The table below lists the band gaps of 8 crystals that contain oxygen, as calculated with vdW-DF-C09 in SIESTA 5.4.2. Before these calculations, the structures were relaxed with PBE. The mean atomic mass follows from the formula of each crystal and is not among the calculated results.

```
crystal                 band gap (eV)  mean atomic mass (u)
Hf3GeO8 (P4/mmm)                0.000                 61.34
FeAgO2 (Cmcm)                   0.000                 48.93
Ba2NaLaTi4O12 (P4/mmm)          1.740                 41.00
Ca2NbBiO6 (P4/mmm)              0.000                 47.80
Al2O3 (R-3c)                    5.848                 20.39
NaNbO3 (R-3)                    3.990                 32.78
ZrHfO4 (I-4m2)                  3.887                 55.62
MnCdPb2O4 (P4/mmm)              0.000                 80.72
```

There is a tendency for mean atomic mass and band gap to run in opposite directions: a higher mean atomic mass generally comes with a smaller band gap. An exception is ZrHfO4: its mean atomic mass is higher than that of Ca2NbBiO6 (55.62 u against 47.80 u), yet its band gap is larger (3.887 eV against 0.000 eV).